Computed elastic constant C13 and bulk modulus of crystals that contain copper

The table below lists the elastic constant C13 and bulk modulus of 14 crystals that contain copper, calculated with SevenNet-0 in SevenNet 0.13.0. The mean atomic mass in the table is not a calculated result but follows directly from the chemical formula.

| crystal | C13 (GPa) | bulk modulus (GPa) | mean atomic mass (u) |
|---|---|---|---|
| CaCuO2 (P4/mmm) | 30 | 113.98 | 33.9 |
| CuInS2 (P6_3/mmc) | 42 | 54.31 | 60.6 |
| ScCuSe2 (R-3m) | 45 | 53.04 | 66.6 |
| ScCuS2 (R-3m) | 51 | 62.25 | 43.2 |
| Al3CoCu (P3m1) | 85 | 121.07 | 40.7 |
| MgCuO2 (P3m1) | 89 | 109.08 | 30.0 |
| In2CuAu3 (P4mm) | 95 | 96.22 | 147.3 |
| Ti2GaCuO6 (R3) | 97 | 163.29 | 32.5 |
| Ti2AlCu (P3m1) | 99 | 110.92 | 46.6 |
| Al5Ni3CuRu (P4mm) | 138 | 149.68 | 47.6 |
| Co2Cu4PtRu (P4mm) | 145 | 168.20 | 83.5 |
| Al5Ni3CuRh (P4mm) | 146 | 157.37 | 47.7 |
| Fe2Co3Cu2Pt7 (P4mm) | 154 | 190.75 | 127.2 |
| Co2Ni3Cu3 (P4mm) | 155 | 177.54 | 60.6 |

- The highest bulk modulus in the set belongs to Fe2Co3Cu2Pt7 (190.75 GPa), and the lowest belongs to ScCuSe2 (53.04 GPa).
- Crystals with a higher elastic constant C13 tend to have a higher bulk modulus as well, though the trend is not strict.
- Among the crystals that break the pattern are ScCuS2 and CaCuO2, where a higher elastic constant C13 for ScCuS2 (51 GPa against 30 GPa) goes with a lower bulk modulus (62.25 GPa against 113.98 GPa).
- A mean bulk modulus of 164.39 GPa is found for the 4 crystals that contain cobalt, compared with 107.01 GPa for all other entries.

Whether every one of these crystals can be synthesised is not something these calculations reveal, and some are known only as hypothetical structures.